Minimum direct gap, electron affinity and ionisation energy of films that contain arsenic

Below are the minimum direct gap, electron affinity and ionisation energy of 6 films that contain arsenic. Each value was computed with HSE06 in VASP. All calculations used structures previously relaxed with r2SCAN.

| crystal | crystal structure | film | minimum direct gap (eV) | electron affinity (eV) | ionisation energy (eV) |
|---|---|---|---|---|---|
| Al3Ga2As5(11-20) | R3m | 4.0 Å | 2.69 | 3.4 | 5.949 |
| GaAs(001) | Pa-3 | 6.9 Å | 2.30 | 3.7 | 5.651 |
| Al3BiSbAs(11-20) | P3m1 | 4.3 Å | 2.30 | 3.4 | 5.536 |
| In3As2P(100) | I-4m2 | 4.3 Å | 2.25 | 3.3 | 5.518 |
| Al5SbAs2P2(010) | Imm2 | 4.0 Å | 2.07 | 3.3 | 5.390 |
| PtSbAs(001) | P2_13 | 6.2 Å | 0.69 | 4.5 | 5.149 |

There is a general tendency for the ionisation energy to be higher where the minimum direct gap is larger. The minimum direct gap is largest for Al3Ga2As5(11-20) (2.69 eV) and smallest for PtSbAs(001) (0.69 eV).